Calculated minimum direct gap, effective electron mass and volume per atom of crystals of space group Imm2

For 9 crystals of space group Imm2, the minimum direct gap, effective electron mass and volume per atom were obtained from PBE+D3(BJ) calculations in SIESTA and are collected in the following table. Unlike the other columns, the mean atomic mass is determined by the composition alone and was not calculated.

```
crystal      minimum direct gap (eV)  mean atomic mass (u)  electron mass (mₑ)  volume per atom (Å³)
Mg2SnH2O5                        2.2                    25                0.45                  14.1
Mg2SiH2O5                        4.6                    16                0.45                  11.6
Mg2GeH2O5                        3.6                    20                0.44                  12.5
Ag2Bi2SO3                        0.4                    89                0.33                  18.3
MgZn6O7                          1.1                    38                0.18                  12.1
AlGa2P2N                         0.5                    40                0.12                  16.9
Zn7Se6S                          1.5                    69                0.11                  22.7
Cd7Se6S                          0.7                    92                0.07                  28.3
Al2Ga2InSb5                      0.4                    92                0.03                  30.5
```

The smallest volume per atom is obtained for Mg2SiH2O5, with 11.6 Å³, and the largest for Al2Ga2InSb5, with 30.5 Å³. Crystals with a higher mean atomic mass tend to have a larger volume per atom as well.

This tendency does not hold for Ag2Bi2SO3 and Zn7Se6S. Although Ag2Bi2SO3 has the higher mean atomic mass of the two (89 u against 69 u), its volume per atom, 18.3 Å³, is smaller than that of Zn7Se6S, 22.7 Å³. The 5 crystals that contain oxygen have a mean volume per atom of 13.7 Å³, compared with 24.6 Å³ for the others.